# Computed minimum direct gaps for crystals of space group R-3m

This entry records the minimum direct gaps of 14 crystals of space group R-3m. The values came from LAK calculations run in VASP. Before these runs, the structures had been relaxed using PBEsol. The mean atomic mass was added from the formula and did not come from the calculations.

```
crystal         mean atomic mass (u)  minimum direct gap (eV)
Pb5Te4Se                      162.54                     1.10
Cs2BrCl                        95.29                     4.98
Ca2AsI                         70.49                     2.28
LaAgO2                         69.69                     3.42
K4ZnAs2                        53.09                     1.31
GaP                            50.35                     1.90
Ba2SrZr2Nb2O12                 48.55                     2.77
LiAgCl2                        46.43                     4.05
K4TaAlCl12                     43.87                     1.75
RbKI2O8                        42.20                     3.20
CuScO2                         35.12                     2.58
Si3Ge3N8                       29.59                     3.75
Sc3AlN4                        27.23                     2.13
ScAlN2                         24.99                     3.30
```

No clear tendency linked the mean atomic mass to the minimum direct gap among these crystals. The minimum direct gap ranged from 1.10 eV for Pb5Te4Se up to 4.98 eV for Cs2BrCl.